Point defects in crystals that contain silicon: maximum atomic spin moment, maximum gap near the Fermi level and change in volume per atom

For 12 point defects in crystals that contain silicon I have computed the maximum atomic spin moment, maximum gap near the Fermi level and change in volume per atom with r2SCAN, using the unnamed plane-wave code. The results are collected in the table below.

| crystal | crystal structure | defect | max. spin moment of an atom (μB) | max. gap near the Fermi level (eV) | change in volume (%) |
|---|---|---|---|---|---|
| Ni2SiO4 | spinel | 3.12% C | 1.685 | 1.3 | 0.209 |
| SiGeO4 | C222_1 | N-doped, cell of 24 atoms | 0.570 | 2.6 | 0.809 |
| Si3Ge3N8 | P-6 | C-doped, cell of 42 atoms | 0.428 | 2.1 | 0.899 |
| SiGe | zinc blende | Nb-doped, cell of 54 atoms | 0.686 | 0.3 | 0.952 |
| K6Si2O7 | P2_1/c | N-doped, cell of 30 atoms | 0.522 | 2.0 | 1.040 |
| Si2N2O | Cmc2_1 | Au-doped, cell of 40 atoms | 0.259 | 3.6 | 1.369 |
| SnSiO4 | C222_1 | Sb-doped, cell of 24 atoms | 0.203 | 1.5 | 1.671 |
| SiC | zinc blende | In-doped, cell of 54 atoms | 0.088 | 1.4 | 1.887 |
| ZrSiO4 | I4_1/a | Sb-doped, cell of 48 atoms | 0.180 | 2.7 | 2.924 |
| MgSiN2 | Pna2_1 | 6.25% Se | 0.084 | 2.6 | 5.722 |
| SiO2 | I-42d | 25% Bi | 0.306 | 4.0 | 7.664 |
| CaSiO3 | cubic perovskite | Bi-doped, cell of 40 atoms | 0.212 | 3.4 | 9.103 |

I find that maximum atomic spin moment and change in volume per atom tend to move in opposite directions: where the maximum atomic spin moment is larger, the change in volume per atom is usually smaller. I note an exception in SiO2 with 25% Bi and Sb-doped SnSiO4. Although SiO2 with 25% Bi has a larger maximum atomic spin moment (0.306 μB) than Sb-doped SnSiO4 (0.203 μB), its change in volume per atom of 7.664 % is larger than the 1.671 % found for Sb-doped SnSiO4. A further exception concerns Bi-doped CaSiO3 and In-doped SiC: Bi-doped CaSiO3 has the larger maximum atomic spin moment (0.212 μB against 0.088 μB), yet its change in volume per atom of 9.103 % is larger than the 1.887 % of In-doped SiC. I have separated the 3 crystals that contain germanium from the rest. Their mean change in volume per atom is 0.887 %, against 3.510 % for the others.